## Computed minimum optical phonon frequency, maximum zone-centre phonon frequency without LO shift and mean nearest-neighbour distance for crystals that contain aluminium

For 7 crystals that contain aluminium, the table gives the minimum optical phonon frequency, maximum zone-centre phonon frequency without LO shift and mean nearest-neighbour distance as calculated with SevenNet-l3i5 in SevenNet.

```
crystal            min. optical phonon at Γ (cm⁻¹)  max. phonon at Γ, no LO shift (cm⁻¹)  mean nearest-neighbour distance (Å)
AlCoCu2 (Cmmm)                                 119                                   368                               2.5108
Al2GaB3N6 (P3m1)                                94                                  1127                               1.6730
LaAlPbO4 (I4mm)                                 46                                   604                               2.1176
Al2InSb3 (I-4m2)                                43                                   277                               2.7344
AlTlCdTe4 (I-4)                                 43                                   288                               2.7362
AlGa2Sb2As (P3m1)                               43                                   316                               2.5853
BaHfAl2O6 (R32)                               -243                                   723                               2.0092
```

Of the crystals listed, AlTlCdTe4 has the largest mean nearest-neighbour distance, at 2.7362 Å, and Al2GaB3N6 the smallest mean nearest-neighbour distance, at 1.6730 Å. Crystals with a larger mean nearest-neighbour distance tend to have a lower maximum zone-centre phonon frequency without LO shift. A counterexample is AlTlCdTe4, whose mean nearest-neighbour distance of 2.7362 Å is larger than the 2.7344 Å of Al2InSb3, while its maximum zone-centre phonon frequency without LO shift, 288 cm⁻¹, is higher than the 277 cm⁻¹ found for Al2InSb3.

In the table below, negative frequencies denote imaginary modes, which show that the structure is not stable in this form. Such calculations leave open whether each crystal here can actually be made, and a few are known only on paper.